**Computed distance to the site's neighbours, change in volume per atom and density of states near the Fermi level of point defects in crystals that contain oxygen**

I calculated distance to the site's neighbours, change in volume per atom and density of states near the Fermi level for 10 point defects in crystals that contain oxygen with r2SCAN, using VASP. The results are collected in the table below.

```
crystal   crystal structure                      defect  mean distance to neighbours (Å)  change in volume (%)  DOS within 0.4 eV of the Fermi level (states/eV per atom)
Ti2O3                  R-3c                     16.7% F                             2.26                  2.05                                                      0.352
Ag5Pb2O6              P-31m                    16.7% Al                             1.96                 -4.48                                                      0.082
Zr3O                   R-3c  Cl-doped, cell of 32 atoms                             2.46                  2.42                                                      0.579
NbPbO3     cubic perovskite                    14.3% In                             2.93                 -0.22                                                      0.319
AlSi2O6                C222  Ge-doped, cell of 36 atoms                             1.73                 -0.61                                                      0.551
RuO2                 rutile                    12.5% Bi                             2.15                  4.82                                                      0.574
BaTaO3     cubic perovskite                      25% Nb                             2.08                  0.19                                                      0.245
BaCuO2                 Cmcm                     6.25% N                             1.85                  0.53                                                      0.272
ZnCuO2                 P3m1                    11.1% Bi                             2.23                  3.77                                                      0.630
CdO               rock salt  Hg-doped, cell of 32 atoms                             2.42                  0.65                                                      0.156
```

In most cases I see a larger change in volume per atom go along with a higher density of states near the Fermi level. Ge-doped AlSi2O6 and Hg-doped CdO are an exception. Ge-doped AlSi2O6 has the higher density of states near the Fermi level (0.551 states/eV per atom against 0.156 states/eV per atom). Yet its change in volume per atom is smaller, at -0.61 % against 0.65 %. The largest value of density of states near the Fermi level in this set, 0.630 states/eV per atom, is that of ZnCuO2 with 11.1% Bi. The smallest, 0.082 states/eV per atom, is that of Ag5Pb2O6 with 16.7% Al.